Crystals that contain oxygen: degree of spin polarisation near the Fermi level and volume per atom

VASP 6.6.1 calculations with PBEsol gave the degree of spin polarisation near the Fermi level and volume per atom of the 12 crystals that contain oxygen set out in the table.

| crystal | degree of spin polarisation (%) | volume per atom (Å³) |
|---|---|---|
| CsTiSeO (Pmm2) | 80.1 | 26.15 |
| Nd2TeO2 (I4/mmm) | 100.0 | 19.78 |
| NbFePb2O6 (P4/mmm) | 48.9 | 12.37 |
| TiHClO (Pmm2) | 4.2 | 12.02 |
| MoSnO4 (Cmmm) | 82.5 | 11.84 |
| La2VCrO6 (R-3) | 98.1 | 11.63 |
| Ca2MgOsO6 (Fm-3m) | 27.2 | 11.61 |
| BaLaFe2O6 (R32) | 45.8 | 11.50 |
| NiCuSn2O6 (R3) | 97.9 | 11.15 |
| AlFeSb2O6 (C2/m) | 63.2 | 11.01 |
| MnNiPd2O4 (P2/m) | 17.2 | 10.63 |
| HfVO4 (R-3m) | 100.0 | 9.61 |

Sorting by degree of spin polarisation near the Fermi level does not bring the volume per atom into any recognisable order here. Nearly matching degree of spin polarisation near the Fermi level values, 100.0 % for Nd2TeO2 and 98.1 % for La2VCrO6, sit alongside a clear difference in volume per atom, 19.78 Å³ against 11.63 Å³.